Shown below are 8 crystals of space group Imm2 with their maximum zone-centre phonon frequency without LO shift, Young's modulus and effective electron mass. All values were calculated with PBEsol using VASP 6.6.1.

| crystal | max. phonon at Γ, no LO shift (cm⁻¹) | Young's modulus (GPa) | electron mass (mₑ) |
|---|---|---|---|
| Cd3Te2Se | 181 | 39.5 | 0.05 |
| GaIn2P3 | 360 | 96.1 | 0.07 |
| Ga2In3P5 | 361 | 98.9 | 0.07 |
| Ga5As3P2 | 362 | 116.9 | 0.06 |
| AlIn2P3 | 418 | 93.6 | 0.11 |
| Al3In2P5 | 437 | 102.3 | 0.33 |
| AlGaInN3 | 685 | 219.4 | 0.15 |
| GaB2P3 | 740 | 248.1 | 0.32 |

On the whole, the maximum zone-centre phonon frequency without LO shift and the Young's modulus rise together: where the maximum zone-centre phonon frequency without LO shift is higher, the Young's modulus is mostly higher too. AlIn2P3 and Ga2In3P5 go against this tendency. The maximum zone-centre phonon frequency without LO shift of AlIn2P3 is higher (418 cm⁻¹ against 361 cm⁻¹), while its Young's modulus is lower: 93.6 GPa against 98.9 GPa.

Of the crystals in the table, GaB2P3 has the highest Young's modulus at 248.1 GPa, and Cd3Te2Se has the lowest, at 39.5 GPa. On average, the Young's modulus is 155.9 GPa for the 5 crystals that contain gallium and 78.5 GPa for the rest.